## Crystals that contain nickel, calculated density and volume per atom

Below are 13 crystals that contain nickel with their density and volume per atom. All values were calculated with PBEsol using the unnamed plane-wave code.

| crystal | structure | density (g/cm³) | volume per atom (Å³) |
|---|---|---|---|
| KYNiO3 | Imm2 | 5.13 | 12.667 |
| MgNiSb | half-Heusler | 6.27 | 18.089 |
| Ni3Sb2PCl | C2 | 6.97 | 16.533 |
| Co4Ni4Si5Ge3 | Pm | 7.14 | 12.054 |
| LaNiBN | P4/nmm | 7.30 | 12.644 |
| SrTaNiAs2 | I-4m2 | 7.91 | 20.022 |
| Ni4SiGe | P-6m2 | 8.42 | 11.023 |
| Ni3IrSi4 | R3 | 8.53 | 11.698 |
| CoNiCuAgSn4 | P2/m | 8.66 | 18.301 |
| CrNi3 | P-6m2 | 8.98 | 10.543 |
| Ni4BiAs3 | Imm2 | 9.24 | 15.010 |
| GdCo4Ni | Cmmm | 9.43 | 13.261 |
| Zr4Hf2Ni3Pt3Ge6 | P-4m2 | 9.95 | 17.797 |

Of all entries, Zr4Hf2Ni3Pt3Ge6 has the highest density, at 9.95 g/cm³, and KYNiO3 the lowest, at 5.13 g/cm³. Sorting by density gives no recognisable order in volume per atom. Mean atomic mass in u, divided by volume per atom in Å³, times 1.6605: this is the density in g/cm³. Ni3IrSi4 (density 8.53 g/cm³) and CoNiCuAgSn4 (density 8.66 g/cm³) are close in density but differ clearly in volume per atom, 11.698 Å³ against 18.301 Å³.